Calculated band gap and volume per atom for crystals of space group Cm that contain nitrogen

Here are 10 crystals of space group Cm that contain nitrogen, each with its band gap and volume per atom as calculated by r2SCAN+D3(BJ). The calculations were run in VASP.

```
crystal    band gap (eV)  volume per atom (Å³)
Al3B3SbN5           0.00                  14.6
InB3P2N2            0.00                  13.1
AlB4P2N3            1.06                  12.6
AlB5AsN5            0.00                  12.3
GaB3P2N2            0.00                  12.2
Al3B3PN5            1.47                  12.1
GaAlN2              3.60                  10.8
B2AsN               0.00                  10.6
NaLiSi4N6           5.39                  10.1
AlB7N8              2.22                   9.6
```

The largest volume per atom belongs to Al3B3SbN5 (14.6 Å³), while AlB7N8 has the smallest (9.6 Å³). Crystals with a larger volume per atom tend to have a smaller band gap. Compare AlB4P2N3 and B2AsN: the volume per atom is larger for AlB4P2N3 (12.6 Å³, against 10.6 Å³), while the band gap is larger (1.06 eV, against 0.00 eV).